# Calculated mean nearest-neighbour distance and surface energy of films that contain cobalt

The table lists the mean nearest-neighbour distance and surface energy of 12 films that contain cobalt, calculated with MACE-MPA-0 in MACE.

```
crystal,crystal structure,film,mean nearest-neighbour distance (Å),surface energy (J/m²)
CoNiTe4(10-10),P-3m1,10.0 Å,2.520,0.4
CoIrGe2(001),P2_1,4.8 Å,2.455,1.1
CoSn(10-10),P6/mmm,15.1 Å,2.566,1.4
Co3Ni2Si10(001),C2/m,8.1 Å,2.294,1.7
MnCoNi2(110),F-43m,7.9 Å,2.409,1.8
CoPt(101),P4/mmm,10.9 Å,2.585,1.8
CoNi2Cu(110),Pmm2,6.0 Å,2.454,1.8
AlCo3(111),Cu3Au type,6.1 Å,2.479,1.9
CoP(100),Pnma,12.5 Å,2.200,2.1
FeCo(001),Imma,4.0 Å,2.386,2.2
CoReP(001),Pnma,10.1 Å,2.213,2.2
Fe3CoB2(110),Fmm2,5.4 Å,2.065,2.8
```

Of all the entries, Fe3CoB2(110) has the highest surface energy, at 2.8 J/m². The lowest is that of CoNiTe4(10-10), at 0.4 J/m². Crystals with a larger mean nearest-neighbour distance mostly have a lower surface energy. The tendency does not hold for CoPt(101) and CoIrGe2(001). Although CoPt(101) has the larger mean nearest-neighbour distance of the two (2.585 Å, 2.455 Å), its surface energy of 1.8 J/m² is higher than the 1.1 J/m² of CoIrGe2(001).